# Table: volumes per atom for crystals of four elements

This table holds the volumes per atom for 15 crystals of four elements. None of it is measured: the numbers were computed with SCAN, using VASP. No calculation is needed for the mean atomic mass: it follows from the chemical formula.

```
crystal             volume per atom (Å³)  mean atomic mass (u)
BaNa2SiSe4 (I-42m)                 27.88                  65.9
Zn2PbSbP (P4mm)                    24.61                  98.1
MgCd2AsP (P3m1)                    21.19                  71.0
HfCrCuSe4 (P2/m)                   20.44                  87.1
BaPd2GeP (P4mm)                    20.27                  90.8
ZrPbSeO2 (P4/mmm)                  18.88                  81.9
InBSbN (R3m)                       17.26                  65.3
Ti4AlInC2 (P-6m2)                  14.38                  44.7
SrHf2PbO6 (P4/mmm)                 13.74                  74.8
Sc3Al2GaN6 (Cm)                    12.14                  28.5
Al3GaIn2N6 (Cm)                    12.13                  38.7
SrTi2PbO6 (Fm-3m)                  12.02                  48.7
YAl3InN5 (Imm2)                    10.43                  35.5
CaTiAl2O6 (P4/mmm)                  9.47                  23.8
ScGaB2N4 (P-42m)                    8.98                  24.0
```

Of all the entries, BaNa2SiSe4 has the largest volume per atom, at 27.88 Å³, and ScGaB2N4 has the smallest, at 8.98 Å³. On the whole, the mean atomic mass goes up as the volume per atom goes up. Expect some exceptions. Take BaNa2SiSe4 (volume per atom 27.88 Å³, mean atomic mass 65.9 u) and BaPd2GeP (volume per atom 20.27 Å³, mean atomic mass 90.8 u). The first has the larger volume per atom, but its mean atomic mass is lower, which goes against the trend. Split the table in two: the 3 crystals that contain selenium average 22.40 Å³ in volume per atom, and the rest average 14.72 Å³.